For 9 crystals that contain cobalt, the volume per atom and maximum atomic spin moment were calculated with PBE+U, using VASP, and are listed below. The column of mean atomic mass is derived from the formula alone.

| crystal | volume per atom (Å³) | mean atomic mass (u) | max. spin moment of an atom (μB) |
|---|---|---|---|
| Ba2ScCoO5 (Imma) | 15.50 | 50.95 | 2.8 |
| Ba3SrCo2O6 (Cc) | 17.19 | 59.46 | 2.6 |
| CaV2CoO7 (P2_1) | 13.77 | 28.44 | 2.9 |
| RbLiCoO2 (Cccm) | 14.21 | 36.67 | 2.6 |
| Li3Mn2CoO6 (P1) | 9.20 | 23.80 | 3.8 |
| Hf2CoAgF11 (C2/m) | 15.07 | 48.85 | 2.8 |
| CoPd2F6 (P4_2/mnm) | 13.71 | 42.86 | 2.7 |
| RbCoS2O8 (C2/m) | 15.87 | 28.04 | 3.1 |
| K4Zn3CoF12 (Cmmm) | 14.09 | 31.97 | 2.8 |

Ordering the crystals by maximum atomic spin moment shows that the mean atomic mass is generally lower where the maximum atomic spin moment is larger. The tendency does not hold for Ba2ScCoO5 compared with RbLiCoO2. Although the maximum atomic spin moment of Ba2ScCoO5 is larger, at 2.8 μB against 2.6 μB, its mean atomic mass of 50.95 u is higher than the 36.67 u of RbLiCoO2.